The table lists the density and volume per atom of 10 crystals of space group P4/mmm, calculated at the EAM level with LAMMPS. The mean atomic mass is not a computed quantity but follows directly from the chemical formula.

\begin{tabular}{lrrr}
\hline
crystal & density (g/cm³) & mean atomic mass (u) & volume per atom (Å³) \\
\hline
Al5Co & 3.43 & 32.31 & 15.7 \\
FeCo3 & 8.58 & 58.16 & 11.3 \\
Fe4CoNi2Pt & 10.72 & 74.35 & 11.5 \\
Fe2Ni5Pt & 11.02 & 75.03 & 11.3 \\
CoPd & 10.42 & 82.68 & 13.2 \\
MgAuPd6 & 11.38 & 107.47 & 15.7 \\
TaMo3 & 12.08 & 117.20 & 16.1 \\
WMo & 14.71 & 139.90 & 15.8 \\
AuPd & 15.91 & 151.69 & 15.8 \\
Ta2W & 17.61 & 181.91 & 17.2 \\
\hline
\end{tabular}

In general, the mean atomic mass is higher where the density is higher, although the relation is not strict. This tendency is not without exceptions. Although Fe4CoNi2Pt has the higher density (10.72 g/cm³ against 10.42 g/cm³ for CoPd), its mean atomic mass of 74.35 u is lower than that of CoPd, 82.68 u. Among the crystals considered, Ta2W has the highest density (17.61 g/cm³), while Al5Co has the lowest (3.43 g/cm³). For the 4 entries that contain cobalt, the mean density amounts to 8.29 g/cm³, as against 13.79 g/cm³ for the rest.